### Computed Debye temperature and elastic constant C11: crystals that contain zinc

Below are Debye temperature and elastic constant C11 of 7 crystals that contain zinc, all computed with optPBE-vdW using VASP.

| crystal | elastic Debye temperature (K) | C11 (GPa) |
|---|---|---|
| Zn2GaPN4 (I-4) | 640.73 | 265.0 |
| ZnAlSeN (R3m) | 417.77 | 175.6 |
| ZnAlPSe (R3m) | 367.78 | 124.5 |
| Zn3Be2Se4S (I-4m2) | 331.77 | 116.0 |
| ZnBeTe2 (P3m1) | 256.31 | 85.3 |
| ZnAlSbSe (R3m) | 266.43 | 85.3 |
| Zn2AlAuTe4 (I-42m) | 193.22 | 60.9 |

A higher elastic constant C11 mostly goes with a higher Debye temperature. The Debye temperature spans from 193.22 K for Zn2AlAuTe4 to 640.73 K for Zn2GaPN4.